# Films that contain oxygen compared by ionisation energy, electron affinity and band gap

The following table gives calculated values of ionisation energy, electron affinity and band gap for 15 films that contain oxygen. All values were obtained with PBE in SIESTA 5.4.2.

```
crystal          crystal structure                    film  ionisation energy (eV)  electron affinity (eV)  band gap (eV)
Al2O3(10-11)                  R-3c                   6.0 Å                   8.088                    3.24           4.85
HfTiO4(100)                   Pmma                   7.8 Å                   6.604                    4.25           2.35
MgTa2O6(001)              P4_2/mnm                   9.3 Å                   7.368                    4.75           2.61
Nb2O5(110)                    C2/m                  11.0 Å                   6.479                    4.31           2.17
LaNbSi2O8(100)               I-4m2                   3.4 Å                   6.583                    5.47           1.12
NbVO5(100)                  Pmn2_1                   7.4 Å                   6.809                    4.76           2.05
TaAlO4(001)                   P2/c                   9.9 Å                   6.657                    3.76           2.90
VCrO4(110)                  I4_1md                   6.8 Å                   6.186                    5.93           0.26
HfO2(100)                        –  10 Å, O at the surface                   6.798                    2.72           4.08
MgZnCdO3(11-20)               P3m1                   4.7 Å                   5.016                    3.93           1.09
MgZn2O3(100)                    C2                  14.5 Å                   5.566                    3.90           1.67
CaWO4(001)                  I4_1/a                  11.5 Å                   7.301                    3.43           3.87
Li2PdO2(010)                  Immm                   5.7 Å                   4.196                    3.25           0.95
LaInO3(001)                   Pnma                  11.5 Å                   5.292                    3.25           2.04
ZrO2(100)                 P4_2/mnm                   9.8 Å                   7.264                    3.47           3.80
```

Within this set, the largest band gap belongs to Al2O3(10-11) (4.85 eV), while the smallest band gap is found for VCrO4(110) (0.26 eV). The table shows a broad tendency for the ionisation energy to follow the band gap: where the band gap is larger, the ionisation energy is usually higher too.

One departure concerns HfO2(100) and MgTa2O6(001). With a band gap of 4.08 eV, HfO2(100) exceeds MgTa2O6(001) (2.61 eV), while its ionisation energy, at 6.798 eV, is lower than that of MgTa2O6(001), at 7.368 eV. A similar exception is presented by HfTiO4(100) and NbVO5(100). Of the two, HfTiO4(100) has the larger band gap (2.35 eV and 2.05 eV, respectively), while its ionisation energy of 6.604 eV is nonetheless lower than the value of 6.809 eV obtained for NbVO5(100).